Calculated density, minimum optical phonon frequency, volume per atom and lattice parameter c for crystals of space group I-42m that contain oxygen

This table holds calculated density, minimum optical phonon frequency, volume per atom and lattice parameter c for 6 crystals of space group I-42m that contain oxygen. The method is SevenNet-0+D3(BJ), and the program is SevenNet.

\begin{tabular}{lrrrr}
\hline
crystal & density (g/cm³) & min. optical phonon at Γ (cm⁻¹) & volume per atom (Å³) & c (Å) \\
\hline
LaAl2BiO6 & 7.66 & -131 & 10.80 & 7.61 \\
LaLuAl2O6 & 7.44 & -134 & 10.35 & 7.54 \\
LuYAl2O6 & 6.90 & -174 & 9.95 & 7.41 \\
LaYAl2O6 & 5.96 & -108 & 10.52 & 7.57 \\
LaScAl2O6 & 5.45 & -185 & 10.18 & 7.49 \\
YScAl2O6 & 4.81 & -219 & 9.80 & 7.35 \\
\hline
\end{tabular}

Crystals with a higher minimum optical phonon frequency mostly have a larger lattice parameter c too. LaScAl2O6 and LuYAl2O6 are one counterexample. The minimum optical phonon frequency of LuYAl2O6 (-174 cm⁻¹) is higher than that of LaScAl2O6 (-185 cm⁻¹), but the lattice parameter c of LuYAl2O6 (7.41 Å) is smaller than that of LaScAl2O6 (7.49 Å). The minimum optical phonon frequency ranges from -219 cm⁻¹ for YScAl2O6 up to -108 cm⁻¹ for LaYAl2O6. Read a minus sign in the frequency column as an imaginary frequency. That tells us the structure, as set up, is not stable.